Computed volume per atom and density across crystals that contain selenium

Calculations with PBE in the unnamed code gave the volume per atom and density shown here. The set covers 11 crystals that contain selenium. The mean atomic mass was not computed in these runs. It is set by the composition.

```
crystal,structure,mean atomic mass (u),volume per atom (Å³),density (g/cm³)
SnSe,CsCl type,98.8,24.91,6.59
Sn2Se,P6/mmm,105.5,26.95,6.50
Ga2GeTeSe,P4mm,83.7,24.63,5.64
SnSe,P4/nmm,98.8,29.57,5.55
ZnSe7,P3m1,77.3,24.73,5.19
Mg2CdSe3,P-3m1,66.3,21.85,5.04
ZnCd2SeS2,P-6m2,72.2,25.12,4.77
Be3TeSe2,P-4m2,52.1,19.08,4.53
ZnBe3Se,P3m1,34.3,13.90,4.09
CaSe,CsCl type,59.5,24.34,4.06
CsBe2Se4,P6/mmm,66.7,32.55,3.40
```

A larger volume per atom usually goes with a higher mean atomic mass in this table. Compare CsBe2Se4 and SnSe (CsCl type). CsBe2Se4 has the larger volume per atom, 32.55 Å³ against 24.91 Å³. Its mean atomic mass, 66.7 u, is still lower than the 98.8 u of SnSe (CsCl type). One more exception concerns ZnCd2SeS2 and Ga2GeTeSe. The volume per atom is 25.12 Å³ for ZnCd2SeS2 and 24.63 Å³ for Ga2GeTeSe, so it is larger for ZnCd2SeS2. The mean atomic mass is 72.2 u for ZnCd2SeS2 and 83.7 u for Ga2GeTeSe. So ZnCd2SeS2 has the lower mean atomic mass here as well. Of all entries, CsBe2Se4 shows the largest volume per atom, 32.55 Å³. At the other end is ZnBe3Se, with 13.90 Å³.